## Mean nearest-neighbour distances for crystals with the zinc-blende structure that contain arsenic

For 6 crystals with the zinc-blende structure that contain arsenic, the table gives the mean nearest-neighbour distances, as calculated with r2SCAN+D3(BJ) in VASP 6.6.1. The mean atomic mass is not a calculated result. It follows from the formula.

| crystal | mean nearest-neighbour distance (Å) | mean atomic mass (u) |
|---|---|---|
| BAs | 2.064 | 42.87 |
| AlAs | 2.447 | 50.95 |
| AsS | 2.546 | 53.49 |
| GaAs | 2.442 | 72.32 |
| InAs | 2.632 | 94.87 |
| AsTe | 2.834 | 101.26 |

AsTe has the largest mean nearest-neighbour distance in the table, 2.834 Å, and BAs the smallest, 2.064 Å. The mean nearest-neighbour distance tends to be larger where the mean atomic mass is higher. Counterexample: GaAs and AlAs. Mean atomic mass: 72.32 u and 50.95 u. Mean nearest-neighbour distance: 2.442 Å and 2.447 Å. So GaAs has the higher mean atomic mass and yet the smaller mean nearest-neighbour distance.